**Reading a table of crystals that contain carbon: Young's modulus, elastic constant C13 and elastic constant C11**

The Young's modulus, elastic constant C13 and elastic constant C11 of 9 crystals that contain carbon appear in the table that follows. They come from calculations with PET-MAD-S 1.6, carried out in UPET 0.3.1.

| crystal | structure | Young's modulus (GPa) | C13 (GPa) | C11 (GPa) |
|---|---|---|---|---|
| Nb4P3C | P3m1 | 240 | 153 | 280.6 |
| Sc2Nb2CN3 | R-3m | 337 | 126 | 399.2 |
| Ta2GeC | R-3m | 174 | 107 | 277.2 |
| V2PC | P4/mmm | 265 | 94 | 345.2 |
| Y2Hf3PC4 | R3m | 267 | 81 | 290.6 |
| SiSnC3 | R3m | 259 | 78 | 303.2 |
| Si2SnC | P31m | 173 | 57 | 207.4 |
| SiC | R3m | 404 | 54 | 457.2 |
| SiSn3C | R3m | 35 | 29 | 77.9 |

In this table there is no clear relation between the elastic constant C13 and the elastic constant C11. No crystal in the table exceeds the elastic constant C13 of Nb4P3C, which is 153 GPa, and none falls below that of SiSn3C, which is 29 GPa. Of the crystals listed, 4 contain silicon. Their mean elastic constant C13 is 54 GPa, against 112 GPa for the others.